### Calculated bulk moduli of crystals that contain aluminium

Calculations with r2SCAN+rVV10 in the unnamed code gave the bulk moduli listed here for 9 crystals that contain aluminium. The column of mean atomic mass is derived from the formula alone and involves no calculation.

| crystal | structure | mean atomic mass (u) | bulk modulus (GPa) |
|---|---|---|---|
| Al12W | Im-3 | 39.0 | 98 |
| Al2Cu | I4/mcm | 39.2 | 116 |
| TiAl3 | I4/mmm | 32.2 | 117 |
| PtAl2 | fluorite | 83.0 | 144 |
| Al4C3 | R-3m | 20.6 | 172 |
| NiAl | CsCl type | 42.8 | 180 |
| AlB2 | AlB2 type | 16.2 | 188 |
| MgAl2O4 | spinel | 20.3 | 203 |
| RuAl | CsCl type | 64.0 | 225 |

Here the bulk modulus shows no consistent relation to the mean atomic mass. RuAl has the highest bulk modulus, 225 GPa, while Al12W has the lowest, 98 GPa.